# Minimum optical phonon frequency and volume per atom for a set of crystals that contain bismuth

Listed here are 14 crystals that contain bismuth together with their minimum optical phonon frequency and volume per atom. The calculations used MACE-MPA-0+D3(BJ) as implemented in MACE.

```
crystal,structure,min. optical phonon at Γ (cm⁻¹),volume per atom (Å³)
LuAl2BiO6,P4/mmm,-257.28,10.22
NbBiO4,P-4m2,-125.83,12.24
Sr2VBiO6,I4/m,-81.91,13.97
CaTaBiO6,F-43m,-204.40,14.87
Sr2TaBiO6,C2/m,30.03,14.97
Sr2NbBiO6,I4/m,-112.98,15.07
ScBiSO2,I4mm,74.68,15.30
Ba2TaBiO6,Amm2,26.56,16.81
Ag2Bi2SO3,Imm2,-236.29,18.13
Bi4PClO4,C2/m,-34.17,19.07
LuNiBi,half-Heusler,135.89,21.10
CaMg2BiP,P3m1,102.96,24.64
Bi2S3,R-3m,45.91,25.83
BiSbI6,R3,35.29,40.83
```

At the top of the range in volume per atom stands BiSbI6 with 40.83 Å³. At the bottom stands LuAl2BiO6 with 10.22 Å³. Crystals with a higher minimum optical phonon frequency mostly have a larger volume per atom as well. Sr2VBiO6 and Ag2Bi2SO3 go against this: Sr2VBiO6 has the higher minimum optical phonon frequency of the two (-81.91 cm⁻¹ against -236.29 cm⁻¹), yet its volume per atom is smaller, 13.97 Å³ against 18.13 Å³. Another case runs against the tendency. The minimum optical phonon frequency of ScBiSO2 (74.68 cm⁻¹) is higher than that of Bi4PClO4 (-34.17 cm⁻¹), whereas the volume per atom of ScBiSO2 (15.30 Å³) is smaller than the volume per atom of Bi4PClO4 (19.07 Å³). For the 10 entries that contain oxygen, the mean volume per atom comes to 15.06 Å³, while the rest come to 28.10 Å³. The table gives the phonon frequencies. Imaginary frequencies are written with a minus sign, and their presence means this form of the structure is not stable. Such calculations leave open whether all of these crystals can be made, since some exist only on paper.